The following table lists 12 crystals of space group P4/mmm together with their shear modulus, elastic constant C11 and elastic constant C12, values that were obtained from PET-OMat-S calculations carried out in UPET.

```
crystal     shear modulus (GPa)  C11 (GPa)  C12 (GPa)
CoRuSi2                      92        350        171
Ti2SnBrN3                    74        329         78
Mn6AlNiC2                    80        270         37
MnFe2Pt9                     79        268        164
SrLuFe2O5                    59        233        151
Mn6SiGe                      74        197        132
Al2Cu                        48        174         26
Ti6PdPt                      25        162        113
Mn3Fe4Pt                     53        155        133
In2Rh                        35        146         31
Li5MgP                       12         55         13
SrLi4Se2I2                   11         44         15
```

As a rough tendency, rather than a strict rule, the elastic constant C11 is higher for those crystals whose shear modulus is higher. The comparison between MnFe2Pt9 and Ti2SnBrN3 does not fit this picture. The shear modulus of MnFe2Pt9 is 79 GPa, higher than the 74 GPa of Ti2SnBrN3, but the elastic constant C11 of MnFe2Pt9 is lower, at 268 GPa compared with 329 GPa. The highest shear modulus in the table is found for CoRuSi2, namely 92 GPa, and the lowest for SrLi4Se2I2, namely 11 GPa. Averaging the shear modulus separately gives 72 GPa for the 4 crystals that contain manganese and 44 GPa for the rest of the table.

The calculations do not indicate whether every crystal listed here can be made, and some of them are so far known only on paper.